## On the formation energy and mean nearest-neighbour distance of crystals of space group R3m

For 13 crystals of space group R3m, the table gives the formation energy and mean nearest-neighbour distance as calculated with PBE+D3(BJ) in CP2K. Only the mean atomic mass comes from the formula. It is not an outcome of the calculations.

| crystal | mean atomic mass (u) | formation energy (eV/atom) | mean nearest-neighbour distance (Å) |
|---|---|---|---|
| MgZnO2 | 30 | −2.0163 | 1.987 |
| Li5AlAgSn | 36 | −0.2672 | 2.707 |
| GaS | 51 | −0.7657 | 2.343 |
| GaInAsN | 68 | −0.0749 | 2.147 |
| Al3Ga2BiAs4 | 73 | −0.2590 | 2.489 |
| BaSnNCl | 76 | −0.8991 | 2.754 |
| Ga6BSb4As3 | 81 | −0.0528 | 2.452 |
| AlGa6Sb4As3 | 83 | −0.1665 | 2.537 |
| Ga6InSb4As3 | 89 | −0.1345 | 2.566 |
| CdSnSbP | 96 | 0.0158 | 2.605 |
| La4Te3S3 | 103 | −1.7694 | 3.019 |
| GaInTe2 | 110 | −0.2973 | 2.704 |
| BiSbTe2Se | 133 | −0.2512 | 3.024 |

Of the crystals in the table, BiSbTe2Se has the largest mean nearest-neighbour distance, 3.024 Å, and MgZnO2 the smallest mean nearest-neighbour distance, 1.987 Å. In most cases, where the mean atomic mass is higher, the mean nearest-neighbour distance is larger too. Ga6BSb4As3 and Li5AlAgSn depart from this pattern. The mean atomic mass is higher for Ga6BSb4As3 (81 u) than for Li5AlAgSn (36 u), yet the mean nearest-neighbour distance of Ga6BSb4As3, at 2.452 Å, is smaller than the 2.707 Å found for Li5AlAgSn.